# Films that contain magnesium, calculated band gap, density of states near the Fermi level, surface energy and mean nearest-neighbour distance

We ran PBEsol calculations in VASP for 8 films that contain magnesium and report their band gap, density of states near the Fermi level, surface energy and mean nearest-neighbour distance in the following table.

| crystal | crystal structure | film | band gap (eV) | DOS within 0.2 eV of the Fermi level (states/eV per atom) | surface energy (J/m²) | mean nearest-neighbour distance (Å) |
|---|---|---|---|---|---|---|
| MgCu3(11-20) | R-3m | 8.1 Å | 0.00 | 0.351 | 1.062 | 2.48 |
| MgAl2Cu(001) | Cmcm | 14.2 Å | 0.00 | 0.357 | 1.550 | 2.53 |
| MgAg2(001) | Cmcm | 7.1 Å | 0.00 | 0.365 | 0.931 | 2.83 |
| Mg2AgSn2(001) | I4_1/amd | 15.7 Å | 0.00 | 0.388 | 0.583 | 2.80 |
| LiMgPtSn(110) | F-43m | 6.8 Å | 0.00 | 0.393 | 1.002 | 2.70 |
| MgBi(11-20) | WC type | 3.6 Å | 0.00 | 0.411 | 0.360 | 2.91 |
| MgIn(110) | P4/mmm | 13.7 Å | 0.00 | 0.436 | 0.677 | 3.15 |
| Mg3Sn(0001) | P6_3/mmc | 5.2 Å | 0.00 | 0.549 | 0.603 | 3.12 |

- In most cases, the crystal with the larger mean nearest-neighbour distance has the lower surface energy.
- Compare MgIn(110) and Mg2AgSn2(001): MgIn(110) has a larger mean nearest-neighbour distance, 3.15 Å against 2.80 Å, and still its surface energy of 0.677 J/m² is higher than the 0.583 J/m² of Mg2AgSn2(001).
- At the top of the range in surface energy sits MgAl2Cu(001) with 1.550 J/m², and at the bottom MgBi(11-20) with 0.360 J/m².